### Crystals of space group Immm: density of states near the Fermi level, formation energy, density and mean nearest-neighbour distance

The density of states near the Fermi level, formation energy, density and mean nearest-neighbour distance given here for 10 crystals of space group Immm were obtained by calculation, using PBEsol as implemented in GPAW.

<table>
<tr><th>crystal</th><th>DOS within 0.2 eV of the Fermi level (states/eV per atom)</th><th>formation energy (eV/atom)</th><th>density (g/cm³)</th><th>mean nearest-neighbour distance (Å)</th></tr>
<tr><td>Al3Ga2</td><td>0.390</td><td>0.01</td><td>4.36</td><td>2.7916</td></tr>
<tr><td>Cr3B4</td><td>0.649</td><td>−0.51</td><td>6.06</td><td>1.9136</td></tr>
<tr><td>Ba3LaPb2</td><td>0.994</td><td>−0.45</td><td>6.45</td><td>3.4841</td></tr>
<tr><td>Zn2PbSe3</td><td>0.161</td><td>−0.39</td><td>7.34</td><td>2.6398</td></tr>
<tr><td>MgAg2</td><td>0.300</td><td>−0.19</td><td>7.71</td><td>2.8531</td></tr>
<tr><td>PtGe2Se3</td><td>0.367</td><td>−0.17</td><td>8.12</td><td>2.6455</td></tr>
<tr><td>TiTa2C3</td><td>0.302</td><td>−0.81</td><td>11.58</td><td>2.1864</td></tr>
<tr><td>ZrTa2C3</td><td>0.288</td><td>−0.79</td><td>11.81</td><td>2.2340</td></tr>
<tr><td>Ta2NbC3</td><td>0.314</td><td>−0.67</td><td>12.39</td><td>2.2163</td></tr>
<tr><td>HfTa2C3</td><td>0.277</td><td>−0.81</td><td>14.06</td><td>2.2358</td></tr>
</table>

The formation energy neither rises nor falls steadily along TiTa2C3 −0.81 eV/atom, ZrTa2C3 −0.79 eV/atom, HfTa2C3 −0.81 eV/atom, even though only one element changes down a group. There is a tendency, with some exceptions, for the formation energy to be lower in crystals where the density is higher.

Not every pair follows the trend. PtGe2Se3, whose density is higher than that of Cr3B4 (8.12 g/cm³ versus 6.06 g/cm³), has a formation energy of −0.17 eV/atom, which is higher than the −0.51 eV/atom found for Cr3B4. For the 4 crystals in the table that contain carbon, the formation energy averages −0.77 eV/atom, while the remaining crystals average −0.28 eV/atom.